Results for crystals of space group P-4m2 that contain phosphorus: formation energy, Young's modulus and elastic constant C13

We calculated the formation energy, Young's modulus and elastic constant C13 of 16 crystals of space group P-4m2 that contain phosphorus with PET-MAD-S 1.6, using UPET, and collect the values below. Mean atomic masses are taken from the formulas and do not depend on the calculations.

```
crystal     formation energy (eV/atom)  Young's modulus (GPa)  C13 (GPa)  mean atomic mass (u)
B2PN                             −0.34                 438.98        141                  16.7
AlBP2                            −0.33                 185.78         60                  24.9
Ga2PN                            −0.39                 178.75         92                  46.1
InBAsP                            0.00                 122.22         67                  57.9
AlGa3P4                          −0.58                 121.43         57                  45.0
Al4AsP3                          −0.70                 114.32         56                  34.5
Al2AsP                           −0.67                 108.84         54                  40.0
GaInP2                           −0.42                  99.90         55                  61.6
Ga2SbP                           −0.30                  93.02         43                  73.0
Zn2HgSn3P6                       −0.18                  90.31         50                  72.8
Al2SbP                           −0.42                  89.47         46                  51.7
AlIn5P6                          −0.42                  83.84         53                  65.6
In2AsP                           −0.37                  70.16         49                  83.9
ScAlP2                           −0.89                  47.62         62                  33.5
Cd2PbP2                           0.07                  38.99         42                  98.8
Zn2PbP2                           0.06                  15.10         55                  80.0
```

B2PN reaches the highest Young's modulus in the table (438.98 GPa), while Zn2PbP2 has the lowest (15.10 GPa). The Young's modulus and the mean atomic mass tend to move in opposite directions. Where the Young's modulus is higher, the mean atomic mass is mostly lower. InBAsP and ScAlP2 go against this tendency. InBAsP has the higher Young's modulus (122.22 GPa against 47.62 GPa), yet its mean atomic mass, 57.9 u, is higher than that of ScAlP2, 33.5 u.